**Crystals of space group P3m1 that contain nitrogen and their density, mean nearest-neighbour distance and Young's modulus**

This table covers 10 crystals of space group P3m1 that contain nitrogen. Their density, mean nearest-neighbour distance and Young's modulus were calculated with r2SCAN using VASP.

```json
[
  {"crystal": "Al2PN", "density (g/cm³)": 2.749, "mean nearest-neighbour distance (Å)": 2.02, "Young's modulus (GPa)": 173},
  {"crystal": "B3P2N", "density (g/cm³)": 3.064, "mean nearest-neighbour distance (Å)": 1.77, "Young's modulus (GPa)": 368},
  {"crystal": "AlBN2", "density (g/cm³)": 3.325, "mean nearest-neighbour distance (Å)": 1.64, "Young's modulus (GPa)": 371},
  {"crystal": "Ga3P2N", "density (g/cm³)": 4.585, "mean nearest-neighbour distance (Å)": 2.16, "Young's modulus (GPa)": 148},
  {"crystal": "MgZrN2", "density (g/cm³)": 4.695, "mean nearest-neighbour distance (Å)": 2.08, "Young's modulus (GPa)": 197},
  {"crystal": "InBPN", "density (g/cm³)": 5.100, "mean nearest-neighbour distance (Å)": 1.82, "Young's modulus (GPa)": 202},
  {"crystal": "AlGa2N3", "density (g/cm³)": 5.199, "mean nearest-neighbour distance (Å)": 1.92, "Young's modulus (GPa)": 297},
  {"crystal": "YGaN2", "density (g/cm³)": 5.219, "mean nearest-neighbour distance (Å)": 2.03, "Young's modulus (GPa)": 111},
  {"crystal": "AlIn3Sb3N", "density (g/cm³)": 5.463, "mean nearest-neighbour distance (Å)": 2.54, "Young's modulus (GPa)": 42},
  {"crystal": "Ga2InN3", "density (g/cm³)": 6.405, "mean nearest-neighbour distance (Å)": 1.97, "Young's modulus (GPa)": 212}
]
```

The Young's modulus ranges from 42 GPa for AlIn3Sb3N to 371 GPa for AlBN2. A larger mean nearest-neighbour distance goes, on the whole, with a lower Young's modulus. Against the trend, Ga3P2N combines a larger mean nearest-neighbour distance than YGaN2 (2.16 Å versus 2.03 Å) with a higher Young's modulus (148 GPa versus 111 GPa).